### A table of mean nearest-neighbour distance, isotopically pure lattice thermal conductivity at 300 K and maximum zone-centre phonon frequency without LO shift for crystals that contain magnesium

Here we look at 10 crystals that contain magnesium. For each of them the table gives the mean nearest-neighbour distance, isotopically pure lattice thermal conductivity at 300 K and maximum zone-centre phonon frequency without LO shift, calculated with r2SCAN in the unnamed code.

```json
[
  {"crystal": "MgZn4O5", "structure": "I-4m2", "mean nearest-neighbour distance (Å)": 1.970, "lattice thermal conductivity at 300 K, single isotopes (W/(m K))": 34.2, "max. phonon at Γ, no LO shift (cm⁻¹)": 624.31},
  {"crystal": "Mg2ZnCdO4", "structure": "P3m1", "mean nearest-neighbour distance (Å)": 1.989, "lattice thermal conductivity at 300 K, single isotopes (W/(m K))": 22.0, "max. phonon at Γ, no LO shift (cm⁻¹)": 640.94},
  {"crystal": "MgAg2SnSe4", "structure": "I-42m", "mean nearest-neighbour distance (Å)": 2.587, "lattice thermal conductivity at 300 K, single isotopes (W/(m K))": 0.8, "max. phonon at Γ, no LO shift (cm⁻¹)": 280.03},
  {"crystal": "MgPb2SeS2", "structure": "P-3m1", "mean nearest-neighbour distance (Å)": 2.859, "lattice thermal conductivity at 300 K, single isotopes (W/(m K))": 0.9, "max. phonon at Γ, no LO shift (cm⁻¹)": 254.41},
  {"crystal": "MgCd5Te4Se2", "structure": "P3m1", "mean nearest-neighbour distance (Å)": 2.747, "lattice thermal conductivity at 300 K, single isotopes (W/(m K))": 3.9, "max. phonon at Γ, no LO shift (cm⁻¹)": 270.44},
  {"crystal": "Mg2CdSeS2", "structure": "Cmc2_1", "mean nearest-neighbour distance (Å)": 2.487, "lattice thermal conductivity at 300 K, single isotopes (W/(m K))": 7.2, "max. phonon at Γ, no LO shift (cm⁻¹)": 344.61},
  {"crystal": "Mg2AsN3", "structure": "Cmc2_1", "mean nearest-neighbour distance (Å)": 1.875, "lattice thermal conductivity at 300 K, single isotopes (W/(m K))": 43.4, "max. phonon at Γ, no LO shift (cm⁻¹)": 838.39},
  {"crystal": "MgAg2SnTe4", "structure": "I-42m", "mean nearest-neighbour distance (Å)": 2.789, "lattice thermal conductivity at 300 K, single isotopes (W/(m K))": 1.4, "max. phonon at Γ, no LO shift (cm⁻¹)": 248.48},
  {"crystal": "MgZnO2", "structure": "Pmc2_1", "mean nearest-neighbour distance (Å)": 1.964, "lattice thermal conductivity at 300 K, single isotopes (W/(m K))": 35.5, "max. phonon at Γ, no LO shift (cm⁻¹)": 558.50},
  {"crystal": "MgZn2S3", "structure": "Cmc2_1", "mean nearest-neighbour distance (Å)": 2.352, "lattice thermal conductivity at 300 K, single isotopes (W/(m K))": 15.6, "max. phonon at Γ, no LO shift (cm⁻¹)": 384.22}
]
```

The mean nearest-neighbour distance ranges from 1.875 Å for Mg2AsN3 to 2.859 Å for MgPb2SeS2. There is a tendency in the table for the maximum zone-centre phonon frequency without LO shift to be lower where the mean nearest-neighbour distance is larger. An exception is Mg2ZnCdO4. Its mean nearest-neighbour distance (1.989 Å) is larger than that of MgZnO2 (1.964 Å), while its maximum zone-centre phonon frequency without LO shift (640.94 cm⁻¹) is higher than that of MgZnO2 (558.50 cm⁻¹).